The table below lists the volume per atom, band gap and density of 6 crystals of the CsCl type, as calculated with PBE+D3(BJ) in the unnamed code. The mean atomic mass follows from the formula of each crystal and is not among the calculated results.

\begin{tabular}{lrrrr}
\hline
crystal & volume per atom (Å³) & mean atomic mass (u) & band gap (eV) & density (g/cm³) \\
\hline
CsCl & 35.0 & 84.2 & 5.27 & 3.99 \\
CsBr & 39.8 & 106.4 & 4.49 & 4.44 \\
CsI & 47.6 & 129.9 & 3.91 & 4.53 \\
AlFe & 11.4 & 41.4 & 0.00 & 6.01 \\
SnO & 14.9 & 67.4 & 0.00 & 7.49 \\
AlRu & 13.1 & 64.0 & 0.00 & 8.09 \\
\hline
\end{tabular}

In the series CsCl 5.27 eV, CsBr 4.49 eV, CsI 3.91 eV, only one element changes, moving down its group, and the band gap falls at each step. By and large, the density falls as the band gap rises in this table, so that a larger band gap usually means a lower density.